AM05 calculations with VASP were performed for 16 crystals that contain niobium, and the resulting volume per atom and Fermi velocity are given in the table. The mean atomic mass is not a calculated result but follows directly from the chemical formula.

```
crystal,mean atomic mass (u),volume per atom (Å³),mean Fermi velocity (×10⁵ m/s)
TiTaNb2 (P4mm),103.66,17.3,3.837
Nb2AsP (Imm2),72.93,16.4,3.182
NbW2Mo (P2/m),139.13,15.9,7.811
NbAlPC (P3m1),40.72,15.8,5.378
NbRu (CsCl type),96.99,15.4,3.319
NbNiSi (half-Heusler),59.89,14.8,3.142
NbAlNiRu (P4mm),69.91,13.7,3.450
NbMnP2 (P-3m1),52.45,13.7,3.227
NbAlCu2 (P4/mmm),61.75,13.7,4.876
NbN (zinc blende),53.46,13.4,3.719
NbN (wurtzite),53.46,13.1,3.202
NbSiC2 (R3m),36.25,12.2,3.363
NbN (Cm),53.46,11.8,2.536
TaNbN2 (P-3m1),75.47,10.7,4.332
TiNbCN (P4/mmm),41.70,10.2,7.253
NbVCN (P3m1),42.47,9.6,3.706
```

No clear relation between mean atomic mass and Fermi velocity is apparent in this set. With 7.811 ×10⁵ m/s, the Fermi velocity of NbW2Mo is the highest in the set. The lowest Fermi velocity, 2.536 ×10⁵ m/s, is calculated for NbN (Cm). Although the mean atomic masses of TiNbCN and NbVCN are almost equal, at 41.70 u and 42.47 u, their Fermi velocities differ markedly, at 7.253 ×10⁵ m/s and 3.706 ×10⁵ m/s.